# Calculated lattice parameter a and bulk modulus of crystals of space group P-31m

For 8 crystals of space group P-31m, lattice parameter a and bulk modulus were computed with VASP at the PBE+D3(BJ) level and are collected below.

| crystal | a (Å) | bulk modulus (GPa) |
|---|---|---|
| Zr2HfSe6 | 6.4602 | 36.84 |
| SbI3 | 7.3727 | 11.46 |
| MgCd2Cl6 | 6.5414 | 21.48 |
| ZrHf2Se6 | 6.4453 | 36.88 |
| Mg2CdCl6 | 6.3986 | 22.22 |
| Pt2SnS6 | 6.2052 | 41.16 |
| AsI3 | 7.0594 | 12.87 |
| ScI3 | 7.1032 | 13.48 |

Crystals with a higher bulk modulus tend to have a smaller lattice parameter a. This does not hold for Zr2HfSe6 and Mg2CdCl6: Zr2HfSe6 has the higher bulk modulus (36.84 GPa against 22.22 GPa), but its lattice parameter a is larger (6.4602 Å against 6.3986 Å).